Films that contain titanium compared by work function and density of states near the Fermi level

What follows is a table of work function and density of states near the Fermi level for 10 films that contain titanium, all of it calculated with WC in SIESTA 5.4.2. The atomic positions and cells had been relaxed with r2SCAN before I ran these calculations.

```
crystal          crystal structure    film  work function (eV)  DOS within 0.2 eV of the Fermi level (states/eV per atom)
TiGe2(010)                    Fddd  10.7 Å                 4.5                                                        0.5
TiSe(11-20)              NiAs type  10.1 Å                 3.8                                                        0.8
TiMoC2(11-20)                 R-3m   6.1 Å                 4.0                                                        0.5
Ti3N2(0001)                   R-3c   9.5 Å                 4.3                                                        0.9
TiMoSi2(100)                Pmn2_1   7.9 Å                 4.2                                                        0.7
TiTaSi2Ge2(100)                 C2   6.4 Å                 4.2                                                        0.6
TiTaRu2(110)                P4/mmm   8.7 Å                 4.3                                                        0.7
ZrTiNbN3(010)                 Imm2   6.6 Å                 2.6                                                        0.4
ZrTiSi4(010)                   P-1   5.0 Å                 4.0                                                        0.5
TiSiGe(010)                   Fdd2  10.8 Å                 3.8                                                        0.7
```

The largest work function in the table belongs to TiGe2(010), at 4.5 eV, and the smallest to ZrTiNbN3(010), at 2.6 eV. Knowing the density of states near the Fermi level of a crystal in this table does not help much in guessing its work function.